**Silicon-doped crystals, calculated substitution energy, change in volume per atom, maximum gap near the Fermi level and distance to the site's neighbours**

This record gives calculated substitution energy, change in volume per atom, maximum gap near the Fermi level and distance to the site's neighbours for 14 silicon-doped crystals. The calculations were run in Quantum ESPRESSO 7.5 with PBEsol.

| crystal | crystal structure | defect | substitution energy (eV) | change in volume (%) | max. gap near the Fermi level (eV) | mean distance to neighbours (Å) |
|---|---|---|---|---|---|---|
| KAlTe2 | I4/mcm | Si-doped, −2% biaxial strain in the (001) plane, cell of 32 atoms | 1.819 | 0.037 | 1.016 | 2.66 |
| SrAlSnH | P3m1 | Si-doped, cell of 36 atoms | 0.178 | −1.603 | 0.638 | 2.49 |
| AlGa2As2P | I-4m2 | Si-doped, cell of 30 atoms | 1.656 | −0.345 | 1.196 | 2.38 |
| GaBP2 | P3m1 | Si-doped, cell of 36 atoms | 0.592 | −0.777 | 0.399 | 2.22 |
| B6As | R-3m | Si-doped, cell of 28 atoms | 1.578 | −0.047 | 2.542 | 1.99 |
| ScInCu2O4 | P2/m | Si-doped, cell of 32 atoms | −1.394 | −3.942 | 1.172 | 1.82 |
| Ca3BN3 | P4/mmm | Si-doped, cell of 28 atoms | 4.704 | 5.678 | 1.223 | 1.81 |
| ScAl2GaN4 | P3m1 | Si-doped, cell of 32 atoms | 1.661 | −0.387 | 2.335 | 1.80 |
| Al5BN6 | R3 | Si-doped, cell of 48 atoms | 1.258 | 2.060 | 4.154 | 1.77 |
| AlB2N3 | I-4m2 | Si-doped, cell of 30 atoms | 2.062 | −0.686 | 3.009 | 1.75 |
| NaPN2 | I-42d | Si-doped, cell of 32 atoms | 0.823 | 1.842 | 4.644 | 1.72 |
| CsAlO2 | I4_1/amd | Si-doped, −1% biaxial strain in the (001) plane, cell of 32 atoms | 2.767 | −0.506 | 4.408 | 1.64 |
| GeO2 | P4_12_12 | Si-doped, cell of 24 atoms | −3.536 | −0.344 | 3.581 | 1.63 |
| TiP2O7 | Pa-3 | Si-doped, cell of 40 atoms | 0.820 | 0.947 | 2.897 | 1.61 |

As a rule, where the maximum gap near the Fermi level was larger, the distance to the site's neighbours was smaller. Against the tendency, Si-doped Al5BN6 shows a larger maximum gap near the Fermi level than Si-doped TiP2O7 (4.154 eV vs. 2.897 eV), while its distance to the site's neighbours is larger (1.77 Å vs. 1.61 Å).

The tendency also failed for Si-doped KAlTe2 compared with Si-doped GaBP2. The maximum gap near the Fermi level was larger for Si-doped KAlTe2, at 1.016 eV against 0.399 eV for Si-doped GaBP2, and yet the distance to the site's neighbours of Si-doped KAlTe2, at 2.66 Å, was larger than the 2.22 Å of Si-doped GaBP2. The 3 crystals that contain gallium had a mean maximum gap near the Fermi level of 1.310 eV, the others one of 2.662 eV. Defect energies were computed for neutral defects, with atoms exchanged against the pure elements.